Calculated Fermi velocity and mean nearest-neighbour distance of crystals of two elements

This table contains 9 crystals of two elements together with their Fermi velocity and mean nearest-neighbour distance. None of the values were taken from elsewhere, since I calculated all of them with vdW-DF-cx in Quantum ESPRESSO.

```json
[
  {"crystal": "VB2", "structure": "P6/mmm", "mean Fermi velocity (×10⁵ m/s)": 4.94, "mean nearest-neighbour distance (Å)": 1.91},
  {"crystal": "MoB2", "structure": "P6/mmm", "mean Fermi velocity (×10⁵ m/s)": 6.51, "mean nearest-neighbour distance (Å)": 1.96},
  {"crystal": "MoP", "structure": "WC type", "mean Fermi velocity (×10⁵ m/s)": 6.28, "mean nearest-neighbour distance (Å)": 2.45},
  {"crystal": "YGa2", "structure": "P6/mmm", "mean Fermi velocity (×10⁵ m/s)": 6.37, "mean nearest-neighbour distance (Å)": 2.66},
  {"crystal": "PdSb", "structure": "NiAs type", "mean Fermi velocity (×10⁵ m/s)": 7.67, "mean nearest-neighbour distance (Å)": 2.75},
  {"crystal": "TaAl", "structure": "P4/mmm", "mean Fermi velocity (×10⁵ m/s)": 5.69, "mean nearest-neighbour distance (Å)": 2.80},
  {"crystal": "PdBi", "structure": "NiAs type", "mean Fermi velocity (×10⁵ m/s)": 8.40, "mean nearest-neighbour distance (Å)": 2.84},
  {"crystal": "Li3Hg", "structure": "Cu3Au type", "mean Fermi velocity (×10⁵ m/s)": 8.20, "mean nearest-neighbour distance (Å)": 2.92},
  {"crystal": "MgAl", "structure": "P4/mmm", "mean Fermi velocity (×10⁵ m/s)": 11.66, "mean nearest-neighbour distance (Å)": 2.99}
]
```

I found the largest mean nearest-neighbour distance for MgAl, at 2.99 Å, while the smallest belongs to VB2, at 1.91 Å. When I compared the Fermi velocity with the mean nearest-neighbour distance, a higher Fermi velocity was most of the time linked to a larger mean nearest-neighbour distance. For MoB2 and TaAl, the relation is reversed. The Fermi velocity of MoB2 is higher (6.51 ×10⁵ m/s against 5.69 ×10⁵ m/s), but its mean nearest-neighbour distance is smaller (1.96 Å against 2.80 Å).